### Overview of the calculated volume per atom, formation energy and density of states near the Fermi level of crystals of space group R-3m

For 11 crystals of space group R-3m, the volume per atom, formation energy and density of states near the Fermi level were calculated with r2SCAN using VASP 6.6.1, and the results are given in the table. Unlike the other quantities, the mean atomic mass was not calculated but derived from the formula.

| crystal | mean atomic mass (u) | volume per atom (Å³) | formation energy (eV/atom) | DOS within 0.2 eV of the Fermi level (states/eV per atom) |
|---|---|---|---|---|
| CsSr4 | 96.7 | 63.1 | 0.07 | 1.35 |
| Ca2N | 31.4 | 24.1 | −0.91 | 0.27 |
| Rh3Pb2Se2 | 125.9 | 20.1 | −0.39 | 0.43 |
| TiCd | 80.1 | 18.8 | 0.10 | 0.81 |
| ScAlSiO | 29.0 | 16.0 | −1.57 | 0.11 |
| TiVSi2 | 38.7 | 15.4 | −0.22 | 0.68 |
| AlCu | 45.3 | 13.3 | −0.12 | 0.29 |
| Zr3Hf2C5 | 69.1 | 12.8 | −1.11 | 0.13 |
| Al2Cu5Rh | 59.3 | 12.4 | −0.25 | 0.29 |
| Cu6Pt | 82.3 | 12.3 | −0.03 | 0.31 |
| Hf2Ta3C5 | 96.0 | 11.6 | −0.95 | 0.26 |

In most cases, the formation energy is higher where the density of states near the Fermi level is higher. Counter to the trend, Rh3Pb2Se2 shows a formation energy of −0.39 eV/atom, which is lower than the −0.12 eV/atom found for AlCu, even though Rh3Pb2Se2 has the higher density of states near the Fermi level (0.43 states/eV per atom against 0.29 states/eV per atom). The density of states near the Fermi level is highest for CsSr4 (1.35 states/eV per atom) and lowest for ScAlSiO (0.11 states/eV per atom).